For 8 crystals that contain cadmium, we calculated effective hole mass, effective electron mass and band gap with PBE as implemented in SIESTA 5.4.2, and the results are collected below. The crystal structures had been relaxed beforehand, using PBEsol. The mean atomic mass in the table is not a calculated result: it follows directly from the chemical formula.

| crystal | structure | hole mass (mₑ) | electron mass (mₑ) | band gap (eV) | mean atomic mass (u) |
|---|---|---|---|---|---|
| RbKY2Cd2As4 | Cm | 0.398 | 0.345 | 0.8 | 82.7 |
| Zn2Cd3TeSeS3 | P1 | 0.291 | 0.116 | 1.1 | 77.1 |
| MgCd4S5 | I-4m2 | 0.404 | 0.166 | 1.7 | 63.4 |
| Zn2In2CdO6 | R3m | 0.530 | 0.115 | 0.3 | 51.7 |
| MgCdSn2O6 | R3 | 2.226 | 0.223 | 1.7 | 47.0 |
| MgZn2CdO4 | P3m1 | 0.757 | 0.183 | 0.6 | 41.4 |
| Mg2ZnCdO4 | P4mm | 0.676 | 0.246 | 0.7 | 36.3 |
| Mg6ZnCdO8 | P4/mmm | 0.643 | 0.271 | 1.4 | 28.2 |

A mean band gap of 0.8 eV holds for the 5 crystals that contain zinc, while the rest average 1.4 eV. There is no obvious pattern linking the band gap to the effective electron mass in these results.